**Calculated volume per atom, density and density of states near the Fermi level of crystals of four elements**

Below are calculated values for 15 crystals of four elements. The table gives the volume per atom, density and density of states near the Fermi level, computed with r2SCAN in the unnamed plane-wave code.

```
crystal      structure  volume per atom (Å³)  density (g/cm³)  DOS within 0.2 eV of the Fermi level (states/eV per atom)
Ti2NbCN2        I4/mmm                  10.1             6.24                                                       0.34
Al3AgPtRh         P4mm                  14.6             9.24                                                       0.34
MgZn3Sb2S       P4/mmm                  24.0             4.91                                                       0.32
Al2In2SbAs5        R3m                  27.3             4.75                                                       0.20
NiCuAgSn           R3m                  15.2             9.54                                                       0.40
Li4Cd2CS2       P4/mmm                  15.6             3.90                                                       0.28
Ga2In2Sb3P         R3m                  29.8             5.33                                                       0.07
Y2TaAs3O          Immm                  21.2             6.70                                                       0.10
AlIn2Sb2N         P3m1                  26.0             5.48                                                       0.16
Ba2VInO6        P4/mmm                  13.6             6.53                                                       0.08
Nb4AlSiN2        P-6m2                  13.7             6.90                                                       0.38
Mg2ZnGeS4         P4mm                  17.8             3.66                                                       0.03
Mn6NiPtN2       P4/mmm                  10.2             9.97                                                       1.20
CoNiRuGe6         Imm2                  15.5             7.77                                                       0.41
Ti3SiCN3          P4mm                   9.3             5.05                                                       0.29
```

At the top of the range in density of states near the Fermi level is Mn6NiPtN2, with 1.20 states/eV per atom. At the bottom is Mg2ZnGeS4, with 0.03 states/eV per atom. The density of states near the Fermi level and the density tend to rise together. A higher density of states near the Fermi level usually comes with a higher density. An exception to the trend: MgZn3Sb2S has a higher density of states near the Fermi level than Y2TaAs3O (0.32 states/eV per atom against 0.10 states/eV per atom), but a lower density (4.91 g/cm³ against 6.70 g/cm³). The mean density of states near the Fermi level is 0.67 states/eV per atom for the 3 crystals that contain nickel, and 0.22 states/eV per atom for the others.